Calculations with PBE+D3(BJ) in VASP gave the lattice parameter b and volume per atom of the 11 crystals of space group Pm that contain selenium listed here.

```json
[
  {"crystal": "HfSeS", "b (Å)": 3.66, "volume per atom (Å³)": 22.92},
  {"crystal": "SnSeS", "b (Å)": 3.76, "volume per atom (Å³)": 24.10},
  {"crystal": "TaW3Te3Se5", "b (Å)": 3.40, "volume per atom (Å³)": 21.87},
  {"crystal": "YTaSe2S4", "b (Å)": 3.55, "volume per atom (Å³)": 21.26},
  {"crystal": "ZrHfTe2Se2", "b (Å)": 3.80, "volume per atom (Å³)": 26.49},
  {"crystal": "Ta2NbWSe2S6", "b (Å)": 3.29, "volume per atom (Å³)": 19.16},
  {"crystal": "GaSb3Te5Se", "b (Å)": 4.12, "volume per atom (Å³)": 29.37},
  {"crystal": "HfSnTe2Se2", "b (Å)": 3.80, "volume per atom (Å³)": 28.50},
  {"crystal": "ZrHf3Se2S6", "b (Å)": 3.64, "volume per atom (Å³)": 22.28},
  {"crystal": "HfW2MoSe4S4", "b (Å)": 3.29, "volume per atom (Å³)": 19.25},
  {"crystal": "Al8Se5S3", "b (Å)": 3.66, "volume per atom (Å³)": 23.44}
]
```

A larger lattice parameter b mostly went together with a larger volume per atom. An exception was YTaSe2S4: its lattice parameter b of 3.55 Å was larger than the 3.40 Å of TaW3Te3Se5, yet its volume per atom, 21.26 Å³, was smaller than that of TaW3Te3Se5, 21.87 Å³. For the 7 crystals that contain sulfur, the mean volume per atom came to 21.77 Å³. The remaining crystals averaged 26.56 Å³.